We calculated the maximum zone-centre phonon frequency without LO shift, longitudinal speed of sound, transverse speed of sound and volume per atom for 8 crystals that contain scandium, using MACE-MPA-0 in MACE 0.3.16, and collected the results in the table that follows.

\begin{tabular}{lrrrr}
\hline
crystal & max. phonon at Γ, no LO shift (cm⁻¹) & longitudinal speed of sound (km/s) & transverse speed of sound (km/s) & volume per atom (Å³) \\
\hline
ScPdSn (half-Heusler) & 175.39 & 4.1 & 2.03 & 22.334 \\
ScTaGa2Pt2 (Pmc2\_1) & 255.30 & 4.4 & 2.13 & 16.617 \\
La5ScO9 (R3) & 579.24 & 4.5 & 2.21 & 16.173 \\
LaY2ScO6 (R3) & 587.25 & 6.3 & 3.40 & 14.618 \\
Sc3TlN (Pm-3m) & 370.16 & 5.6 & 3.47 & 18.067 \\
YScGa2O6 (R3) & 635.40 & 6.9 & 3.55 & 11.659 \\
ScNbO4 (Pmc2\_1) & 706.15 & 7.0 & 3.81 & 11.452 \\
ScAlIn2N4 (R3m) & 633.13 & 7.1 & 4.00 & 11.498 \\
\hline
\end{tabular}

- Of all the crystals here, the volume per atom is largest for ScPdSn (22.334 Å³) and smallest for ScNbO4 (11.452 Å³).
- If you sort by volume per atom, the maximum zone-centre phonon frequencies without LO shift tend to drop as you go, so a larger volume per atom mostly goes with a lower maximum zone-centre phonon frequency without LO shift.
- Compare Sc3TlN with ScTaGa2Pt2. The volume per atom is larger for Sc3TlN (18.067 Å³ against 16.617 Å³), but the maximum zone-centre phonon frequency without LO shift of Sc3TlN is higher (370.16 cm⁻¹ against 255.30 cm⁻¹).
- Of the crystals here, 4 contain oxygen. Their mean volume per atom is 13.476 Å³, against 17.129 Å³ for the others.